We calculated the mean nearest-neighbour distance and density of 17 crystals of space group P2_13. The method was r2SCAN, and the program was the unnamed code. The results fill the table below.

| crystal | mean nearest-neighbour distance (Å) | density (g/cm³) |
|---|---|---|
| ZrSO | 2.25 | 4.94 |
| SnSO | 2.29 | 5.89 |
| AlNi | 2.39 | 5.93 |
| GeSeO | 2.17 | 6.27 |
| FeSi | 2.25 | 6.53 |
| NiSbS | 2.43 | 6.76 |
| CoSi | 2.29 | 6.86 |
| MoSeO | 2.24 | 7.16 |
| PdTeSe | 2.63 | 7.67 |
| FeGe | 2.37 | 8.11 |
| RuSi | 2.38 | 8.24 |
| RhSi | 2.48 | 8.48 |
| CoGe | 2.35 | 9.10 |
| AuSnSb | 2.77 | 9.72 |
| PtGe | 2.55 | 13.48 |
| IrSi | 2.47 | 13.81 |
| OsPb | 2.75 | 17.29 |

The density and the mean nearest-neighbour distance tend to rise together. Where the density is higher, the mean nearest-neighbour distance is usually larger too. Not every crystal fits. MoSeO has a higher density than AlNi, 7.16 g/cm³ against 5.93 g/cm³. Yet its mean nearest-neighbour distance is smaller, 2.24 Å against 2.39 Å. AuSnSb has the largest mean nearest-neighbour distance in the table, at 2.77 Å. GeSeO has the smallest, at 2.17 Å. Look at CoSi 2.29 Å, RhSi 2.48 Å, IrSi 2.47 Å. Only one element changes, down a single group, yet the mean nearest-neighbour distance changes direction along the way.